The 12 point defects in crystals that contain bismuth in the following table are characterised by their outward shift of the neighbours, maximum shift of a host atom and defect formation energy, each value being the result of a calculation with PBEsol in VASP 6.6.1.

\begin{tabular}{lrrrrr}
\hline
crystal & crystal structure & defect & mean outward shift of neighbours (Å) & max. shift of a host atom (Å) & defect formation energy (eV) \\
\hline
LaAl2BiO6 & I-42m & La vacancy, cell of 39 atoms & 0.099 & 0.172 & 12.589 \\
Ba2BiSbCl2O4 & Amm2 & Bi-on-Ba antisite (site 2 of 2), cell of 30 atoms & -0.110 & 0.120 & 5.750 \\
Cs2NaBiF6 & P4/mmm & Cs vacancy, cell of 29 atoms & 0.038 & 0.261 & 5.495 \\
Sc2Ni2BiSb & R3m & Ni-on-Sc antisite (10-fold site), cell of 24 atoms & -0.014 & 0.116 & 3.577 \\
PtBiTe & P2\_13 & Bi-on-Pt antisite, cell of 24 atoms & 0.242 & 0.260 & 2.150 \\
InBi2SbTe6 & – & Bi vacancy (site 2 of 2), sheet, cell of 19 atoms & 0.012 & 1.658 & 2.074 \\
ScBiSb2Te6 & – & Te vacancy (site 4 of 6), sheet, cell of 19 atoms & -0.129 & 0.302 & 1.933 \\
TlBiTeSe & R3m & Te-on-Tl antisite, cell of 28 atoms & -0.101 & 0.513 & 1.570 \\
BiSbTe3 & – & Sb-on-Te antisite (next to 3 Bi and 3 Sb), sheet, cell of 20 atoms & -0.061 & 0.162 & 1.129 \\
AlInBiAs & Pmm2 & Bi-on-Al antisite, cell of 32 atoms & 0.296 & 0.439 & 1.108 \\
K2Hg2BiSb & P-6m2 & Hg-on-Bi antisite, cell of 24 atoms & -0.045 & 0.062 & 0.181 \\
BiSb & R3m & Sb-on-Bi antisite, cell of 32 atoms & -0.044 & 0.073 & 0.028 \\
\hline
\end{tabular}

The defect formation energies range from 0.028 eV for the Sb-on-Bi antisite in BiSb up to 12.589 eV for the La vacancy in LaAl2BiO6. In this table the outward shift of the neighbours does not follow the defect formation energy in any evident manner. The Sb-on-Te antisite in BiSbTe3 and the Bi-on-Al antisite in AlInBiAs have nearly the same defect formation energy, 1.129 eV and 1.108 eV, but their outward shifts of the neighbours differ clearly, at -0.061 Å and 0.296 Å.

All defects are taken to be neutral, with energies given for the exchange of atoms with the pure elements.